Volume per atom and density of crystals of space group P6/mmm that contain antimony

We calculated the volume per atom and density of 8 crystals of space group P6/mmm that contain antimony with PET-MAD-S 1.6, running the calculations in UPET. The table gathers the results. One column needs no calculation at all: the mean atomic mass comes straight from the formula.

```
crystal  mean atomic mass (u)  volume per atom (Å³)  density (g/cm³)
SiSb                    74.92                 22.74             5.47
ZnSb                    93.57                 23.46             6.62
GaSb                    95.74                 24.13             6.59
InSb2                  119.45                 27.40             7.24
SnSb                   120.23                 28.15             7.09
BaSb2                  126.95                 36.71             5.74
TlSb2                  149.30                 28.83             8.60
PbSb                   164.48                 30.46             8.97
```

As a rough rule, crystals with a higher mean atomic mass also tend to have a higher density. The trend breaks for BaSb2 and ZnSb: BaSb2 has a higher mean atomic mass (126.95 u, against 93.57 u for ZnSb), but the density of BaSb2 is lower, at 5.74 g/cm³ against 6.62 g/cm³. Why is BaSb2 less dense than ZnSb when its atoms are heavier? The answer is space: each atom in BaSb2 occupies 36.71 Å³, while in ZnSb it occupies 23.46 Å³.